**Point defects in crystals that contain titanium: change in volume per atom and distance to the site's neighbours**

For 8 point defects in crystals that contain titanium I give here the change in volume per atom and distance to the site's neighbours. The values come from my own calculations with MACE-MPA-0, run in MACE.

```
crystal    crystal structure                                             defect  change in volume (%)  mean distance to neighbours (Å)
Ti2Sn               P6_3/mmc                                           12.5% Sb                  -0.2                             2.92
HfTiSi3Ge                 C2                                           16.7% Sb                   1.1                             2.82
TiSi                    Cmmm  12.5% Ge, +1.2% biaxial strain in the (100) plane                   1.4                             2.77
Hf2Ti3N5              I4/mmm                                              20% O                   0.8                             2.18
LaTiO3                  Pnma                         Mn-doped, cell of 40 atoms                   1.0                             2.12
Ti2N                I4_1/amd                                               5% V                  -0.9                             2.03
TiO2                    Pbcn                                             25% Ga                   1.0                             2.01
Ti3SnO8                 Immm                                            12.5% N                   2.8                             2.01
```

I find no clear connection between change in volume per atom and distance to the site's neighbours among these crystals. I compared the 3 crystals that contain oxygen with the remainder. Their mean distance to the site's neighbours is 2.05 Å, that of the others 2.54 Å.